Computed maximum shift of a host atom, defect formation energy and outward shift of the neighbours for gallium vacancies

The table below lists the maximum shift of a host atom, defect formation energy and outward shift of the neighbours of 11 gallium vacancies, as calculated with PET-OMat-S in UPET.

| crystal | crystal structure | defect | max. shift of a host atom (Å) | defect formation energy (eV) | mean outward shift of neighbours (Å) |
|---|---|---|---|---|---|
| Ga2TeSe | – | Ga vacancy (next to 1 Ga and 3 Se), sheet, cell of 35 atoms | 1.78 | 1.851 | -0.63 |
| GaIn3Sb4 | I-42m | Ga vacancy, cell of 39 atoms | 0.40 | 1.864 | -0.40 |
| GaIn2Sb3 | Imm2 | Ga vacancy, cell of 29 atoms | 0.42 | 1.911 | -0.34 |
| Ga4SbAs3 | P3m1 | Ga vacancy (site 4 of 4), cell of 31 atoms | 0.35 | 1.598 | -0.31 |
| Ga2SbAs | Pmm2 | Ga vacancy (next to 1 As and 3 Sb), cell of 23 atoms | 0.39 | 2.027 | -0.25 |
| AlGa2As3 | P3m1 | Ga vacancy (site 1 of 4), cell of 35 atoms | 0.29 | 3.006 | -0.20 |
| SrGa2Au2 | P4/nmm | Ga vacancy (5-fold site), cell of 29 atoms | 0.27 | 0.799 | -0.15 |
| Ga3AlAs4 | P3m1 | Ga vacancy (site 1 of 3), cell of 31 atoms | 0.28 | 3.031 | -0.11 |
| Ga5InP6 | Pmm2 | Ga vacancy (site 2 of 3), cell of 23 atoms | 0.14 | 4.240 | -0.06 |
| Al2GaN3 | Cm | Ga vacancy (site 2 of 2), cell of 23 atoms | 0.18 | 7.251 | 0.14 |
| GaInN2 | Cm | Ga vacancy (site 1 of 3), cell of 35 atoms | 0.35 | 6.858 | 0.30 |

In general, the larger the maximum shift of a host atom, the smaller the outward shift of the neighbours, with some exceptions. The comparison of the Ga vacancy in GaInN2 with the Ga vacancy in SrGa2Au2 runs against this tendency. Although the maximum shift of a host atom of the Ga vacancy in GaInN2 is larger, at 0.35 Å compared with 0.27 Å, its outward shift of the neighbours of 0.30 Å is larger than the -0.15 Å of the Ga vacancy in SrGa2Au2. For the 4 entries that contain antimony, the mean outward shift of the neighbours amounts to -0.33 Å, as against -0.10 Å for the remainder. At the upper end of the range, the Ga vacancy in GaInN2 reaches an outward shift of the neighbours of 0.30 Å. At the lower end stands the Ga vacancy in Ga2TeSe, with -0.63 Å.

The energies listed are for neutral defects, the atoms being exchanged with the pure elements.